### Calculated mean nearest-neighbour distances for crystals that contain cobalt

For 7 crystals that contain cobalt, mean nearest-neighbour distances were calculated with PBEsol, using GPAW 26.7.0. The results are collected below. Unlike the other values, the mean atomic mass comes directly from the formula.

```
crystal	structure	mean atomic mass (u)	mean nearest-neighbour distance (Å)
TaAlCoRu	P4mm	92	2.5910
NbCo4W	F-43m	85	2.4642
MnFeCoPd	P4mm	69	2.4855
Al6Co2NiCuPt2	Pmm2	66	2.5048
TiAlCoRh	Pmmm	59	2.5571
CoF2	rutile	32	1.9932
Al5Co	P2/m	32	2.5985
```

Compared crystal by crystal, mean nearest-neighbour distance and mean atomic mass follow no recognizable pattern. The largest mean nearest-neighbour distance belongs to Al5Co with 2.5985 Å, the smallest mean nearest-neighbour distance to CoF2 with 1.9932 Å. TaAlCoRu and Al5Co nearly match in mean nearest-neighbour distance (2.5910 Å and 2.5985 Å), whereas their mean atomic masses stand clearly apart at 92 u and 32 u.